## Table of net spin moment per atom and volume per atom for crystals of three elements

Below are the net spin moment per atom and volume per atom of 12 crystals of three elements. The calculations used PBE+U as implemented in VASP 6.6.1. No calculation is needed for the mean atomic mass, since the formula determines it.

```
crystal              net moment per atom (μB)  volume per atom (Å³)  mean atomic mass (u)
ScCrO3 (Pnma)                             0.6                  10.4                    29
MnFe4O8 (C2/m)                            0.2                  12.2                    31
InCoF5 (Cmcm)                             0.0                  15.3                    38
Rb3Co2F9 (P6_3/mmc)                       0.6                  16.9                    39
Ba4Fe2O7 (P2_1/c)                         0.0                  16.9                    59
Sr2Mn7F18 (P-1)                           0.2                  14.4                    33
Gd4Ni13B4 (Cmmm)                          1.3                  13.6                    68
BaMn3O7 (Pmmn)                            0.0                  15.3                    38
Ni6SnO8 (Cc)                              0.0                  18.4                    40
Eu2Ga9Ir3 (Cmcm)                          0.0                  17.8                   108
Gd2Fe7P4 (Pmn2_1)                         1.3                  13.6                    64
EuNi2Bi2 (P4/nmm)                         0.0                  22.8                   137
```

The net spin moment per atom and the volume per atom tend to move in opposite directions: a larger net spin moment per atom usually comes with a smaller volume per atom. Rb3Co2F9 and MnFe4O8 go against this tendency. Rb3Co2F9 has the larger net spin moment per atom (0.6 μB against 0.2 μB), yet its volume per atom is larger: 16.9 Å³ against 12.2 Å³. Gd4Ni13B4 and ScCrO3 also go against the tendency. With 1.3 μB, Gd4Ni13B4 has a larger net spin moment per atom than ScCrO3 with 0.6 μB. Its volume per atom is nevertheless larger: 13.6 Å³ against 10.4 Å³. The volume per atom is largest for EuNi2Bi2, at 22.8 Å³, and smallest for ScCrO3, at 10.4 Å³. For the 3 entries that contain nickel, the mean volume per atom comes to 18.3 Å³. The other entries average 14.8 Å³.